The table below lists the Drude plasma energy, mean nearest-neighbour distance and density of states near the Fermi level of 11 crystals of space group Amm2, calculated with r2SCAN in the unnamed plane-wave code. The mean atomic mass is taken from the formula of each crystal, not from the calculations.

```json
[
  {"crystal": "La2AlSi", "Drude plasma energy (eV)": 2.8, "mean atomic mass (u)": 83.2, "mean nearest-neighbour distance (Å)": 2.8969, "DOS within 0.2 eV of the Fermi level (states/eV per atom)": 0.9},
  {"crystal": "ZrTiW2N2", "Drude plasma energy (eV)": 4.2, "mean atomic mass (u)": 89.1, "mean nearest-neighbour distance (Å)": 2.0480, "DOS within 0.2 eV of the Fermi level (states/eV per atom)": 0.6},
  {"crystal": "ZrNbW2N2", "Drude plasma energy (eV)": 3.9, "mean atomic mass (u)": 96.6, "mean nearest-neighbour distance (Å)": 2.0727, "DOS within 0.2 eV of the Fermi level (states/eV per atom)": 0.6},
  {"crystal": "ZrTi2VN2", "Drude plasma energy (eV)": 3.4, "mean atomic mass (u)": 44.3, "mean nearest-neighbour distance (Å)": 2.0633, "DOS within 0.2 eV of the Fermi level (states/eV per atom)": 0.5},
  {"crystal": "ZrTi2WN2", "Drude plasma energy (eV)": 3.7, "mean atomic mass (u)": 66.5, "mean nearest-neighbour distance (Å)": 2.0707, "DOS within 0.2 eV of the Fermi level (states/eV per atom)": 0.5},
  {"crystal": "Hf2TiMoN2", "Drude plasma energy (eV)": 3.5, "mean atomic mass (u)": 88.1, "mean nearest-neighbour distance (Å)": 2.0959, "DOS within 0.2 eV of the Fermi level (states/eV per atom)": 0.5},
  {"crystal": "Al3CoNiCu", "Drude plasma energy (eV)": 5.1, "mean atomic mass (u)": 43.7, "mean nearest-neighbour distance (Å)": 2.3992, "DOS within 0.2 eV of the Fermi level (states/eV per atom)": 0.5},
  {"crystal": "VW2CN2", "Drude plasma energy (eV)": 4.3, "mean atomic mass (u)": 76.4, "mean nearest-neighbour distance (Å)": 2.1415, "DOS within 0.2 eV of the Fermi level (states/eV per atom)": 0.3},
  {"crystal": "Al3NiCuRh", "Drude plasma energy (eV)": 5.7, "mean atomic mass (u)": 51.0, "mean nearest-neighbour distance (Å)": 2.4496, "DOS within 0.2 eV of the Fermi level (states/eV per atom)": 0.3},
  {"crystal": "NbW2CN2", "Drude plasma energy (eV)": 4.4, "mean atomic mass (u)": 83.4, "mean nearest-neighbour distance (Å)": 2.1824, "DOS within 0.2 eV of the Fermi level (states/eV per atom)": 0.3},
  {"crystal": "TaW2CN2", "Drude plasma energy (eV)": 4.3, "mean atomic mass (u)": 98.1, "mean nearest-neighbour distance (Å)": 2.1861, "DOS within 0.2 eV of the Fermi level (states/eV per atom)": 0.3}
]
```

As a rule, though with some exceptions, the crystals with the higher Drude plasma energies have the lower densities of states near the Fermi level. For ZrTiW2N2 (Drude plasma energy 4.2 eV, density of states near the Fermi level 0.6 states/eV per atom) and ZrTi2VN2 (Drude plasma energy 3.4 eV, density of states near the Fermi level 0.5 states/eV per atom), the tendency fails: the higher Drude plasma energy belongs to ZrTiW2N2, yet its density of states near the Fermi level is higher.